# Calculated band gap and effective electron mass of crystals that contain oxygen

Below we give the band gap and effective electron mass for 9 crystals that contain oxygen, as calculated with LAK in VASP. All calculations use structures that we first relax with r2SCAN. The mean atomic mass does not come from the calculations but follows directly from the formula.

<table>
<tr><th>crystal</th><th>mean atomic mass (u)</th><th>band gap (eV)</th><th>electron mass (mₑ)</th></tr>
<tr><td>BaSrHf2O6 (Fm-3m)</td><td>68</td><td>4.485</td><td>0.495</td></tr>
<tr><td>HfTi3O8 (C222)</td><td>38</td><td>2.829</td><td>0.774</td></tr>
<tr><td>HfGeO4 (P321)</td><td>53</td><td>4.398</td><td>0.563</td></tr>
<tr><td>Na2CdSiO4 (C222_1)</td><td>31</td><td>2.974</td><td>0.437</td></tr>
<tr><td>BaCaTi2O6 (P4/mmm)</td><td>37</td><td>2.449</td><td>0.651</td></tr>
<tr><td>LuYAl2O6 (R3)</td><td>41</td><td>4.990</td><td>0.526</td></tr>
<tr><td>Sr2I2O (Cmmm)</td><td>89</td><td>2.938</td><td>0.649</td></tr>
<tr><td>AlSbO4 (P3_121)</td><td>35</td><td>3.542</td><td>0.461</td></tr>
<tr><td>BaSrHfSnO6 (P4_2/m)</td><td>62</td><td>5.221</td><td>0.390</td></tr>
</table>

A larger band gap mostly goes with a smaller effective electron mass in this set. The trend does not hold for LuYAl2O6 and Na2CdSiO4. Although the band gap of LuYAl2O6 is larger (4.990 eV against 2.974 eV), its effective electron mass is larger (0.526 mₑ against 0.437 mₑ). Na2CdSiO4 and Sr2I2O have nearly the same band gap (2.974 eV and 2.938 eV) but clearly different effective electron mass (0.437 mₑ and 0.649 mₑ). The largest band gap belongs to BaSrHfSnO6 (5.221 eV) and the smallest band gap to BaCaTi2O6 (2.449 eV).